## Density and mean nearest-neighbour distance computed for a set of crystals that contain silicon

Computed values of the density and mean nearest-neighbour distance are given for 6 crystals that contain silicon. We used SevenNet-0 within SevenNet. The mean atomic mass is not a computed result. It follows directly from the chemical formula.

\begin{tabular}{lrrrr}
\hline
crystal & structure & mean atomic mass (u) & density (g/cm³) & mean nearest-neighbour distance (Å) \\
\hline
W3Si4Ge2 & C2/m & 89.90 & 10.4 & 2.6185 \\
Si2Ge3C & Imm2 & 47.68 & 4.5 & 2.0855 \\
Zr3SiO8 & Pmmm & 35.81 & 5.7 & 2.0744 \\
HfSi3O8 & P2 & 32.56 & 6.0 & 1.7898 \\
SiGeO4 & P2\_1/c & 27.45 & 5.2 & 1.7983 \\
TiSi2C3 & P3m1 & 23.34 & 3.4 & 1.9243 \\
\hline
\end{tabular}

We observe a positive trend between the mean atomic mass and the mean nearest-neighbour distance. Exceptions may occur. The trend does not hold for HfSi3O8 and TiSi2C3. HfSi3O8 has a mean atomic mass of 32.56 u, which is higher than the 23.34 u of TiSi2C3. Its mean nearest-neighbour distance of 1.7898 Å is still smaller than the 1.9243 Å of TiSi2C3. Among these crystals, the mean nearest-neighbour distance is largest for W3Si4Ge2 (2.6185 Å). It is smallest for HfSi3O8 (1.7898 Å).